The table below lists the maximum atomic spin moment and maximum gap near the Fermi level of 10 point defects in crystals that contain oxygen, all calculated with SOGGA in VASP 6.6.1. All structures entering these calculations had previously been relaxed with r2SCAN.

```
crystal	crystal structure	defect	max. spin moment of an atom (μB)	max. gap near the Fermi level (eV)
GaPbBO4	Pnma	B vacancy, cell of 27 atoms	0.71	2.38
LiNbO3	R3c	Ge-doped, cell of 40 atoms	0.20	3.17
InBiO3	R3c	Ti-doped, cell of 40 atoms	0.75	2.45
Y2O3	Ia-3	Ba-doped, cell of 40 atoms	0.06	3.91
ZnGeO3	R-3	Cu-doped, cell of 40 atoms	0.62	1.24
CaTiGeO5	C2/c	Bi-doped, cell of 32 atoms	0.23	1.31
ZnO	zinc blende	Mn-doped, cell of 54 atoms	4.25	0.41
La2MgMnO6	R-3	Cu-doped, cell of 40 atoms	2.68	0.84
CaMoO4	I4_1/a	Sc-doped, cell of 48 atoms	0.29	3.09
NbGaO4	C2/m	Sn-doped, cell of 36 atoms	0.31	3.41
```

- The maximum gap near the Fermi level and the maximum atomic spin moment broadly move in opposite directions. Where the maximum gap near the Fermi level is larger, the maximum atomic spin moment is usually smaller.
- The trend does not hold for every pair. For Ti-doped InBiO3 the maximum gap near the Fermi level is 2.45 eV, larger than the 1.24 eV of Cu-doped ZnGeO3, but the maximum atomic spin moment of Ti-doped InBiO3 is 0.75 μB, which is larger than the 0.62 μB found for Cu-doped ZnGeO3.
- Sn-doped NbGaO4 and Bi-doped CaTiGeO5 also go against the tendency. Although the maximum gap near the Fermi level of Sn-doped NbGaO4 is larger (3.41 eV compared with 1.31 eV for Bi-doped CaTiGeO5), its maximum atomic spin moment of 0.31 μB is larger than the 0.23 μB found for Bi-doped CaTiGeO5.
- The maximum gap near the Fermi level ranges from 0.41 eV for Mn-doped ZnO to 3.91 eV for Ba-doped Y2O3.